With PBE in SIESTA, the density of states near the Fermi level and Fermi velocity were calculated for 9 crystals that contain aluminium, and the table collects the results. Structural relaxation had been carried out separately, with PBEsol. The column of mean atomic mass is derived from the formula rather than calculated.

<table>
<tr><th>crystal</th><th>structure</th><th>mean atomic mass (u)</th><th>DOS within 0.2 eV of the Fermi level (states/eV per atom)</th><th>mean Fermi velocity (×10⁵ m/s)</th></tr>
<tr><td>Al2CuRu</td><td>P4/mmm</td><td>55</td><td>0.30</td><td>6.565</td></tr>
<tr><td>AlInSbP</td><td>Pmm2</td><td>74</td><td>0.36</td><td>9.574</td></tr>
<tr><td>AlGe2Sn</td><td>Pmm2</td><td>73</td><td>0.39</td><td>9.579</td></tr>
<tr><td>MnAlPt2</td><td>Heusler</td><td>118</td><td>0.47</td><td>6.736</td></tr>
<tr><td>TiTaAl2</td><td>Pmmm</td><td>71</td><td>0.62</td><td>4.273</td></tr>
<tr><td>AlFe2Rh</td><td>P4/mmm</td><td>60</td><td>0.71</td><td>2.957</td></tr>
<tr><td>AlFe3</td><td>Fm-3m</td><td>49</td><td>0.82</td><td>2.702</td></tr>
<tr><td>AlCo</td><td>R-3m</td><td>43</td><td>0.91</td><td>3.345</td></tr>
<tr><td>TiAl</td><td>P4/nmm</td><td>37</td><td>0.93</td><td>3.317</td></tr>
</table>

As a tendency, crystals whose Fermi velocity is higher have a lower density of states near the Fermi level. The tendency does not hold for AlGe2Sn and Al2CuRu: the Fermi velocity of AlGe2Sn is higher (9.579 ×10⁵ m/s against 6.565 ×10⁵ m/s), but its density of states near the Fermi level, 0.39 states/eV per atom, is higher than that of Al2CuRu, 0.30 states/eV per atom. The density of states near the Fermi level of TiAl, 0.93 states/eV per atom, is the highest in the table, and that of Al2CuRu, 0.30 states/eV per atom, is the lowest.